Calculations with PBE in GPAW 26.7.0 gave minimum optical phonon frequency and volume per atom for 9 crystals of space group Cmmm that contain tungsten, as tabulated below. Unlike the other columns, mean atomic mass follows from the formula alone.

```
crystal	mean atomic mass (u)	min. optical phonon at Γ (cm⁻¹)	volume per atom (Å³)
HfW	181.17	86.85	18.5
W3MoSi8	72.68	115.89	13.7
VWSi2Ge2	72.70	127.07	14.2
RuWO4	58.15	133.04	11.0
TaW	182.39	136.66	17.0
TiW	115.85	144.83	16.2
TiWO4	49.28	147.79	11.1
WMoSi2Ge2	80.20	153.14	14.5
VW	117.39	208.19	14.8
```

In this table, minimum optical phonon frequency and volume per atom show no clear relation. Values of minimum optical phonon frequency range from 86.85 cm⁻¹ for HfW to 208.19 cm⁻¹ for VW.